Crystals that contain chromium: density, formation energy and volume per atom

Using SevenNet-l3i5 in SevenNet 0.13.0, we calculated the density, formation energy and volume per atom of 15 crystals that contain chromium, and the results are listed below. For mean atomic mass, the formula is all that is needed, so this column is not a calculated property.

```
crystal      structure  density (g/cm³)  formation energy (eV/atom)  mean atomic mass (u)  volume per atom (Å³)
VCrS4             Cmmm              3.8                       -0.58                 38.53                  17.0
Cr2FeS4         spinel              4.1                       -0.58                 41.15                  16.5
NaCrSe2           R-3m              4.6                       -0.83                 58.23                  21.1
Cr5Te3S5            Cm              5.2                       -0.49                 61.78                  19.7
BaSrCrBiSe6      F-43m              5.5                       -0.83                 95.98                  29.2
Cr2Al           I4/mmm              5.8                       -0.20                 43.66                  12.6
Cr2AlAs           P2_1              6.2                       -0.08                 51.47                  13.7
ZrCr2N3           Immm              6.5                       -0.77                 39.54                  10.1
Ti2Nb3CrN6        P3m1              7.0                       -1.09                 42.54                  10.1
Nb2Cr2CN          P4mm              7.5                       -0.54                 52.64                  11.6
Cr6RhRuN2       P4/mmm              8.1                       -0.31                 54.40                  11.1
CrNi3            P-6m2              8.6                        0.01                 57.02                  11.0
CrWN2             I4mm             10.1                       -0.14                 65.96                  10.9
CrW2N3           P-6m2             13.1                       -0.31                 76.95                   9.8
TiTa2CrW2         C2/m             14.0                       -0.11                138.24                  16.4
```

A larger volume per atom mostly comes with a lower density in this table, though not in every case. Exceptions exist. Take TiTa2CrW2: its volume per atom, 16.4 Å³, is larger than that of ZrCr2N3, 10.1 Å³. Yet its density, 14.0 g/cm³, is higher than that of ZrCr2N3, 6.5 g/cm³. Although the atoms of TiTa2CrW2 take up more space than those of ZrCr2N3, TiTa2CrW2 is denser. This comes down to mass alone: a mean atomic mass of 138.24 u against 39.54 u. Density is mean atomic mass divided by volume per atom, and here the mass difference wins.